### Calculation results for crystals of three elements, net spin moments per atom

FLEUR was used with LDA (VWN) to calculate the net spin moments per atom of 9 crystals of three elements. The table gives the results. All structures had first been relaxed with rev-vdW-DF2. The mean atomic mass comes from the formula alone. No calculation is needed for it.

| crystal | structure | net moment per atom (μB) | mean atomic mass (u) |
|---|---|---|---|
| MnTeS | P2/m | 0.9 | 72 |
| VMoS4 | P-6m2 | 0.0 | 46 |
| VPtS4 | P2/m | 0.2 | 62 |
| TaCrTe4 | P-6m2 | 0.3 | 124 |
| VWS4 | P-6m2 | 0.0 | 61 |
| CrClO | P2/c | 0.0 | 34 |
| VCrTe4 | P2/m | 0.6 | 102 |
| FeClO | P2/c | 0.0 | 36 |
| CrPtS4 | P2/m | 0.4 | 63 |

Split the table in two. The 3 crystals that contain tellurium average 0.6 μB in net spin moment per atom. The others average 0.1 μB. Where the mean atomic mass is higher, the net spin moment per atom is mostly larger too. TaCrTe4 is an exception. Its mean atomic mass is higher than that of MnTeS, 124 u against 72 u. Yet its net spin moment per atom is smaller, 0.3 μB against 0.9 μB.